Data set: band gap, formation energy and effective electron mass of crystals that contain aluminium

Each row of the table corresponds to one of 10 crystals that contain aluminium and gives its band gap, formation energy and effective electron mass. The values were calculated with r2SCAN using GPAW 26.7.0.

```
crystal      structure  band gap (eV)  formation energy (eV/atom)  electron mass (mₑ)
Al2GaBAs4         Pmm2          1.074                      −0.307                 0.4
Al3P2N              Pm          0.877                      −0.809                 0.6
ScAl4InN6         C2/m          2.936                      −1.147                 0.6
Sc2Al3InN6        C2/m          2.651                      −1.187                 0.6
LaAl2Bi5O12         Cm          2.891                      −2.028                 0.6
Sc2AlBiO6           R3          3.153                      −2.966                 0.9
Al5BN6            P3m1          4.702                      −1.383                 0.4
Al4In2P5N           Cm          0.307                      −0.543                 0.2
Al2HgS4            I-4          2.544                      −1.022                 0.3
Al3GaCd2S8          C2          3.112                      −1.102                 0.3
```

Among the crystals listed, the largest band gap belongs to Al5BN6 (4.702 eV) and the smallest band gap to Al4In2P5N (0.307 eV). A larger band gap mostly goes together with a lower formation energy in this set, with some exceptions.

One departure from this trend is Al3GaCd2S8: its band gap of 3.112 eV is larger than that of Sc2Al3InN6 (2.651 eV), yet its formation energy, −1.102 eV/atom, is higher than the −1.187 eV/atom of Sc2Al3InN6. Sc2AlBiO6 and Al3GaCd2S8 have nearly the same band gap, 3.153 eV and 3.112 eV, but clearly different formation energies, −2.966 eV/atom and −1.102 eV/atom.